**Memo on defect formation energy and outward shift of the neighbours of tungsten vacancies**

I ran PBE calculations in VASP for 10 tungsten vacancies and collected their defect formation energy and outward shift of the neighbours in the table below.

\begin{tabular}{lrrrr}
\hline
crystal & crystal structure & defect & defect formation energy (eV) & mean outward shift of neighbours (Å) \\
\hline
WSi2 & P6\_222 & W vacancy, cell of 26 atoms & 1.9 & -0.059 \\
TaNbWP3 & P3m1 & W vacancy, cell of 23 atoms & 2.6 & -0.059 \\
W3MoO12 & P4 & W vacancy (site 3 of 3), cell of 31 atoms & 16.8 & -0.408 \\
WSiGe & Pm & W vacancy (site 4 of 4), cell of 23 atoms & 1.8 & -0.056 \\
W & bcc & W vacancy, cell of 31 atoms & 3.3 & -0.022 \\
W3MoN4 & P3m1 & W vacancy (site 3 of 3), cell of 31 atoms & 1.4 & -0.002 \\
TaWSi4 & C2/m & W vacancy, cell of 35 atoms & 3.7 & -0.050 \\
NbW2Si6 & C2/m & W vacancy, cell of 26 atoms & 3.5 & -0.066 \\
ZrHfW4 & F-43m & W vacancy, cell of 23 atoms & 4.1 & -0.078 \\
VWN2 & P6\_3/mmc & W vacancy, cell of 31 atoms & 0.5 & -0.004 \\
\hline
\end{tabular}

Sorting the table by defect formation energy puts most crystals in roughly the reverse order by outward shift of the neighbours, so a higher defect formation energy usually means a smaller outward shift of the neighbours. One exception is the W vacancy in TaWSi4: its defect formation energy is higher than that of the W vacancy in WSi2 (3.7 eV against 1.9 eV), yet its outward shift of the neighbours is larger (-0.050 Å against -0.059 Å). I find the largest outward shift of the neighbours for the W vacancy in W3MoN4, -0.002 Å, and the smallest outward shift of the neighbours for the W vacancy in W3MoO12, -0.408 Å. For the defects, which are neutral, the energies assume exchange of atoms with the pure elements.